# Young's modulus and density of states near the Fermi level across crystals that contain hydrogen

I ran LDA calculations in Quantum ESPRESSO 7.5 for 7 crystals that contain hydrogen, and the table collects the resulting Young's modulus and density of states near the Fermi level.

| crystal | structure | Young's modulus (GPa) | DOS within 0.2 eV of the Fermi level (states/eV per atom) |
|---|---|---|---|
| VH2 | fluorite | 256.94 | 0.44 |
| NbH2 | fluorite | 220.33 | 0.31 |
| HfH2 | I4/mmm | 104.82 | 0.16 |
| ZrH2 | I4/mmm | 99.03 | 0.19 |
| LaH2 | fluorite | 85.02 | 0.31 |
| SrIn2H2 | P-3m1 | 78.11 | 0.05 |
| LiPbH3 | cubic perovskite | 56.73 | 0.16 |

The Young's modulus is highest for VH2, with 256.94 GPa, and lowest for LiPbH3, with 56.73 GPa. The Young's modulus and the density of states near the Fermi level broadly move together here. A higher Young's modulus usually means a higher density of states near the Fermi level, though not in every case. The trend does not hold everywhere. HfH2 has a higher Young's modulus than LaH2 (104.82 GPa vs. 85.02 GPa), and still its density of states near the Fermi level (0.16 states/eV per atom) is lower than that of LaH2 (0.31 states/eV per atom).